The table below covers 6 crystals of space group Cmm2 that contain sulfur. The lattice parameter b, band gap and lattice parameter c in it were calculated with LDA, using VASP.

| crystal | b (Å) | band gap (eV) | c (Å) |
|---|---|---|---|
| SiGeSn2S8 | 8.2389 | 0.00 | 7.21 |
| ZnCd3Se2S2 | 8.2045 | 0.79 | 5.78 |
| ZnIn2Se2S2 | 8.0133 | 0.95 | 5.40 |
| ZnGa2Se2S2 | 7.5065 | 1.31 | 5.35 |
| Sc2ZnSe2S2 | 8.0779 | 1.64 | 5.28 |
| ZnAl2Se2S2 | 7.4985 | 2.03 | 5.37 |

For lattice parameter b, the two ends are SiGeSn2S8 at 8.2389 Å and ZnAl2Se2S2 at 7.4985 Å. A crystal with a larger lattice parameter b here usually has a smaller band gap, though it isn't a strict rule. Against the trend, Sc2ZnSe2S2 has a larger lattice parameter b than ZnIn2Se2S2, 8.0779 Å against 8.0133 Å, and a band gap that is larger, 1.64 eV against 0.95 eV. In the series ZnAl2Se2S2 7.4985 Å, ZnGa2Se2S2 7.5065 Å, ZnIn2Se2S2 8.0133 Å, one element is swapped for the next one down its group, and the lattice parameter b increases at each step.